## Mean nearest-neighbour distance and surface energy of films with (010) faces

Using MACE-MPA-0 as implemented in MACE 0.3.16, we obtain the mean nearest-neighbour distance and surface energy of 14 films with (010) faces, shown in the table.

```
crystal,crystal structure,film,mean nearest-neighbour distance (Å),surface energy (J/m²)
Co2Rh(010),Immm,5.4 Å,2.488,2.358
FeCo(010),P2_1/m,4.0 Å,2.370,2.255
ZrTiSi4(010),Amm2,7.2 Å,2.494,1.962
TiTa(010),Cmmm,4.6 Å,2.656,1.848
NiCu3(010),C2/m,3.8 Å,2.435,1.713
Al2O3(010),Pnnm,14.6 Å,1.726,1.604
ScTiN2(010),Pmmn,8.8 Å,2.113,1.454
Pd5PtSi3(010),Amm2,22.2 Å,2.451,1.421
NiGe(010),Pnma,8.7 Å,2.349,1.334
PtSi(010),Pnma,3.6 Å,2.433,1.135
AlGaCu2O4(010),C2/m,7.4 Å,1.865,1.059
AlGa2InP4(010),Cm,9.9 Å,2.376,0.682
In3SbAsP(010),Imm2,6.6 Å,2.633,0.452
Al2Se3(010),Cc,13.4 Å,2.374,0.405
```

The mean nearest-neighbour distance ranges from 1.726 Å for Al2O3(010) to 2.656 Å for TiTa(010). No consistent trend links the surface energy to the mean nearest-neighbour distance among the crystals listed.